## The bulk modulus, formation energy and Debye temperature of crystals that contain tantalum

Calculations with SevenNet-l3i5 in SevenNet give the bulk modulus, formation energy and Debye temperature for each of the 13 crystals that contain tantalum in the table.

| crystal | structure | bulk modulus (GPa) | formation energy (eV/atom) | elastic Debye temperature (K) |
|---|---|---|---|---|
| HfTa3O8 | C2/m | 239.2 | -2.767 | 387.6 |
| Rb3KTa4O12 | Cm | 63.0 | -2.634 | 272.4 |
| TaNb2P2C | Cm | 224.8 | -0.638 | 463.1 |
| ScTaO4 | P-1 | 169.3 | -3.166 | 497.9 |
| Ta2As3 | C2/m | 102.9 | -0.452 | 255.9 |
| Mg4Ta2O9 | P3 | 77.7 | -2.569 | 386.6 |
| HfTiTaN3 | P3m1 | 271.4 | -1.483 | 411.4 |
| Ba2TiTaO6 | P4/mmm | 152.8 | -3.013 | 482.9 |
| Ta2MoN3 | P-6m2 | 332.4 | -0.846 | 473.2 |
| ZrTaNb2N4 | P3m1 | 314.9 | -1.252 | 582.7 |
| Ti2TaWSi4 | Pmm2 | 151.2 | -0.413 | 381.3 |
| NaTaAs2 | R-3m | 43.1 | -0.452 | 185.0 |
| CaTaNO2 | P4mm | 101.5 | -2.310 | 362.7 |

The highest Debye temperature belongs to ZrTaNb2N4, at 582.7 K. The lowest Debye temperature belongs to NaTaAs2, at 185.0 K. On the whole, the bulk modulus and the Debye temperature rise together: where the bulk modulus is higher, the Debye temperature is mostly higher too. An exception can be seen in HfTa3O8 and Ba2TiTaO6. With a bulk modulus of 239.2 GPa against 152.8 GPa, HfTa3O8 has the higher bulk modulus, and still its Debye temperature is lower: 387.6 K against 482.9 K for Ba2TiTaO6.